## The maximum zone-centre phonon frequency without LO shift, volume per atom and lattice parameter b of crystals of space group Immm

For 10 crystals of space group Immm, the table shows the maximum zone-centre phonon frequency without LO shift, volume per atom and lattice parameter b. These were obtained from EAM calculations in LAMMPS. The mean atomic mass in the table was not calculated. It is taken from the formula.

| crystal | max. phonon at Γ, no LO shift (cm⁻¹) | volume per atom (Å³) | mean atomic mass (u) | b (Å) |
|---|---|---|---|---|
| AlMo3 | 315 | 16.123 | 78.7 | 4.55 |
| TiMo3 | 305 | 16.005 | 83.9 | 4.51 |
| AuPd2 | 167 | 15.459 | 136.6 | 3.95 |
| ReW3 | 199 | 15.141 | 184.4 | 4.42 |
| Pd3Pt2 | 196 | 14.681 | 141.9 | 3.91 |
| Ni2Pd | 244 | 12.412 | 74.6 | 3.60 |
| Ni5Pd2 | 279 | 12.208 | 72.3 | 3.56 |
| Co4Pd | 284 | 12.046 | 68.4 | 3.56 |
| Ni4Pd | 285 | 11.817 | 68.2 | 3.54 |
| Fe3Co | 319 | 11.535 | 56.6 | 4.03 |

In most cases, a larger volume per atom goes with a larger lattice parameter b. Compare Ni2Pd with Fe3Co. The volume per atom is larger for Ni2Pd (12.412 Å³) than for Fe3Co (11.535 Å³). Still, the lattice parameter b of Ni2Pd is smaller, at 3.60 Å against 4.03 Å. The lattice parameter b ranges from 3.54 Å for Ni4Pd to 4.55 Å for AlMo3.